**Computed values of density, density of states near the Fermi level, Fermi velocity and lattice parameter a for crystals of space group P6/mmm that contain gallium**

Listed below are 7 crystals of space group P6/mmm that contain gallium with their density, density of states near the Fermi level, Fermi velocity and lattice parameter a. The values were calculated in VASP at the PBEsol level.

<table>
<tr><th>crystal</th><th>density (g/cm³)</th><th>DOS within 0.2 eV of the Fermi level (states/eV per atom)</th><th>mean Fermi velocity (×10⁵ m/s)</th><th>a (Å)</th></tr>
<tr><td>GaSb</td><td>6.759</td><td>0.5</td><td>11.6</td><td>3.081</td></tr>
<tr><td>ScGa2</td><td>5.967</td><td>0.4</td><td>5.7</td><td>4.268</td></tr>
<tr><td>ThGa2</td><td>9.543</td><td>0.2</td><td>4.6</td><td>4.220</td></tr>
<tr><td>NbGa2</td><td>8.210</td><td>0.5</td><td>4.6</td><td>4.433</td></tr>
<tr><td>TaGa2</td><td>11.300</td><td>0.5</td><td>4.6</td><td>4.466</td></tr>
<tr><td>VGa2</td><td>7.457</td><td>0.7</td><td>2.8</td><td>4.326</td></tr>
<tr><td>ErGa2</td><td>8.735</td><td>1.8</td><td>1.6</td><td>4.362</td></tr>
</table>

- The highest Fermi velocity in the table, 11.6 ×10⁵ m/s, was found for GaSb. The lowest, 1.6 ×10⁵ m/s, was found for ErGa2.
- Where the Fermi velocity was higher, the density of states near the Fermi level was usually lower.
- One counterexample was GaSb, whose Fermi velocity of 11.6 ×10⁵ m/s was higher than that of ThGa2, at 4.6 ×10⁵ m/s. Its density of states near the Fermi level, 0.5 states/eV per atom, was nevertheless higher than the 0.2 states/eV per atom found for ThGa2.